### Crystals that contain scandium: minimum direct gaps

For 8 crystals that contain scandium, the table reports the minimum direct gaps. These are calculated values: VASP was used with HSEsol throughout. Structural relaxation was done beforehand with PBE, and the values here were calculated on those structures. The mean atomic mass needs no calculation. It is given by the formula of each crystal.

| crystal | structure | minimum direct gap (eV) | mean atomic mass (u) |
|---|---|---|---|
| ScAlN2 | I4_1/amd | 2.148 | 25 |
| ScAl2GaN4 | Cm | 4.340 | 28 |
| Sc7GaN8 | P2/m | 1.194 | 31 |
| ScGaO3 | R3c | 5.213 | 33 |
| Sc3GaN4 | P-6m2 | 2.248 | 33 |
| ScGaN2 | R3m | 3.176 | 36 |
| Sc3InN4 | Pmmm | 1.743 | 38 |
| YScInN3 | Imm2 | 2.644 | 48 |

There is no clear connection between the mean atomic mass and the minimum direct gap among these crystals.